## Results for crystals of space group P4mm: maximum atomic spin moment, mean nearest-neighbour distance and density

For 17 crystals of space group P4mm, the maximum atomic spin moment, mean nearest-neighbour distance and density were calculated with PBE in Quantum ESPRESSO 7.5. The values are collected in the following table.

| crystal | max. spin moment of an atom (μB) | mean nearest-neighbour distance (Å) | density (g/cm³) |
|---|---|---|---|
| BiFeO3 | 3.5 | 1.999 | 7.4 |
| MnCo2Ni | 1.8 | 2.468 | 8.8 |
| Co2NiPt | 2.0 | 2.476 | 12.6 |
| Al2CoNi2Pt | 1.4 | 2.489 | 9.5 |
| AlCoNiPt | 1.4 | 2.500 | 11.2 |
| FeCo3Ni3Pd | 2.8 | 2.509 | 9.2 |
| AlCoCuPt | 1.2 | 2.514 | 11.1 |
| NbAlCoNi | 0.0 | 2.516 | 7.6 |
| TiGaCoNi | 0.8 | 2.540 | 7.6 |
| Mn3Co3Pt2 | 3.5 | 2.574 | 11.4 |
| MnCoPtRu | 3.4 | 2.578 | 12.7 |
| MnFeNi3Pt3 | 3.5 | 2.581 | 13.7 |
| Mn2Al2GaPb | 2.2 | 2.611 | 7.2 |
| Na2Mn2AsP | 3.3 | 2.651 | 3.8 |
| FePdRh2 | 3.0 | 2.655 | 10.9 |
| ZnCrTlFe | 3.1 | 2.675 | 9.7 |
| Ba2CoNiTe4 | 0.4 | 2.804 | 6.4 |

The largest mean nearest-neighbour distance in the table belongs to Ba2CoNiTe4 (2.804 Å), the smallest to BiFeO3 (1.999 Å). Knowing the density of a crystal in this table gives no clear indication of its mean nearest-neighbour distance. PBE tends to give slightly larger volumes than measured, so the resulting densities are slightly too low. Not all of these crystals are necessarily accessible in practice. The calculations do not address this, and some exist only on paper.